Crystals that contain tin: mean nearest-neighbour distance, formation energy and density

The table covers 9 crystals that contain tin. Its columns give the mean nearest-neighbour distance, formation energy and density, as calculated with rev-vdW-DF2 in VASP 6.6.1.

\begin{tabular}{lrrr}
\hline
crystal & mean nearest-neighbour distance (Å) & formation energy (eV/atom) & density (g/cm³) \\
\hline
Si5GeSnC5 (P3m1) & 1.97 & -0.10 & 4.2 \\
WSnO5 (Pmc2\_1) & 1.87 & -1.78 & 5.8 \\
CdCu2SnO4 (P4mm) & 2.03 & -0.79 & 6.2 \\
HfVSnSe6 (P3m1) & 2.64 & -0.74 & 6.4 \\
Cd4SnTe4S (R3m) & 2.97 & -0.34 & 6.8 \\
PtMoSnSe6 (R3) & 2.56 & -0.33 & 7.1 \\
PtSn4Te10 (P-3m1) & 2.98 & -0.18 & 7.2 \\
Mo3SnTe8 (Pmm2) & 2.78 & -0.11 & 7.3 \\
ReSnSe4 (P3m1) & 2.63 & -0.09 & 7.3 \\
\hline
\end{tabular}

Averaged over the 3 crystals that contain tellurium, the density is 7.1 g/cm³. Averaged over the others, it is 6.2 g/cm³. The mean nearest-neighbour distance and the density tend to rise together. A larger mean nearest-neighbour distance usually goes with a higher density. Compare Cd4SnTe4S and ReSnSe4. The mean nearest-neighbour distance is 2.97 Å for Cd4SnTe4S and 2.63 Å for ReSnSe4. The density is 6.8 g/cm³ for Cd4SnTe4S and 7.3 g/cm³ for ReSnSe4. So Cd4SnTe4S has the larger mean nearest-neighbour distance but the lower density.